The table below lists the calculated band gaps of 6 crystals that contain magnesium, obtained with r2SCAN in GPAW. All geometries come from an earlier relaxation with r2SCAN+rVV10. Only the mean atomic mass was obtained without calculation, simply from the formula.

```
crystal   structure  mean atomic mass (u)  band gap (eV)
MgGe2        rutile                    57          0.000
MgSnTeSe      P-6m2                    87          0.000
MgSi2        rutile                    27          0.000
MgSnO2         P4mm                    44          1.848
MgC2         rutile                    16          2.824
MgO       rock salt                    20          5.856
```

If the rows are compared pairwise, the one with the larger band gap usually has the lower mean atomic mass. Against the tendency, MgSnO2 combines a larger band gap than MgSi2 (1.848 eV against 0.000 eV) with a mean atomic mass that is higher (44 u against 27 u).